Below you'll find density of states near the Fermi level, surface energy and work function of 14 films that contain tin, as calculated with PBEsol in VASP 6.6.1.

| crystal | crystal structure | film | DOS within 0.2 eV of the Fermi level (states/eV per atom) | surface energy (J/m²) | work function (eV) |
|---|---|---|---|---|---|
| Zr2SnC(11-20) | P6_3/mmc | 5.0 Å | 0.621 | 2.11 | 3.34 |
| In5Sn(10-10) | R32 | 6.6 Å | 0.485 | 0.43 | 4.01 |
| InSn(010) | C2/m | 8.4 Å | 0.586 | 0.50 | 4.03 |
| TaSnS2(11-20) | P6_3/mmc | 8.2 Å | 0.372 | 1.26 | 4.13 |
| Mg2Sn(110) | antifluorite | 7.1 Å | 0.249 | 0.72 | 4.17 |
| CoSn(10-10) | P6/mmm | 12.1 Å | 0.776 | 1.43 | 4.25 |
| InCuAgSn(11-20) | P3m1 | 8.5 Å | 0.338 | 0.52 | 4.29 |
| Zn2Ni3Sn2(001) | C2/m | 9.4 Å | 0.548 | 1.32 | 4.37 |
| PtSn4(110) | Ccce | 5.6 Å | 0.410 | 0.66 | 4.41 |
| AuSnBi(11-20) | P3m1 | 4.2 Å | 0.672 | 0.62 | 4.43 |
| RuSn2(101) | I4/mcm | 10.6 Å | 0.576 | 1.13 | 4.49 |
| CoCuSn2(10-10) | P-3m1 | 3.4 Å | 1.174 | 1.20 | 4.52 |
| Si3GeSnC3(11-20) | P3m1 | 6.7 Å | 0.266 | 1.22 | 4.55 |
| SnSb(001) | rock salt | 12.2 Å | 0.517 | 0.34 | 4.57 |

No clear trend links work function to surface energy in this set. The largest work function in the table belongs to SnSb(001) at 4.57 eV, and the smallest to Zr2SnC(11-20) at 3.34 eV. Between Si3GeSnC3(11-20) and SnSb(001) there is little difference in work function (4.55 eV vs. 4.57 eV), but a clear one in surface energy (1.22 J/m² vs. 0.34 J/m²).